**Densities of states near the Fermi level of crystals of space group R-3m that contain palladium**

For 6 crystals of space group R-3m that contain palladium, the densities of states near the Fermi level were calculated with SCAN in VASP. The results are listed in the table below. The structures used here come from an earlier relaxation with PBEsol. The mean atomic mass is not a calculated result. It follows directly from the chemical formula.

```
crystal  mean atomic mass (u)  DOS within 0.2 eV of the Fermi level (states/eV per atom)
PdRuSi4                  53.3                                                      0.335
LaPd2Si                  95.0                                                      0.469
FePd                     81.1                                                      0.798
Ni3Pd                    70.6                                                      1.139
AuPd4                   124.5                                                      1.563
PdPt3                   172.9                                                      1.642
```

The density of states near the Fermi level is highest for PdPt3 (1.642 states/eV per atom) and lowest for PdRuSi4 (0.335 states/eV per atom). Sorted by density of states near the Fermi level, the crystals fall roughly into the same order by mean atomic mass. A higher density of states near the Fermi level usually comes with a higher mean atomic mass. Ni3Pd and LaPd2Si run against this tendency. Although the density of states near the Fermi level of Ni3Pd is higher, 1.139 states/eV per atom as against 0.469 states/eV per atom, its mean atomic mass (70.6 u) is lower than that of LaPd2Si (95.0 u).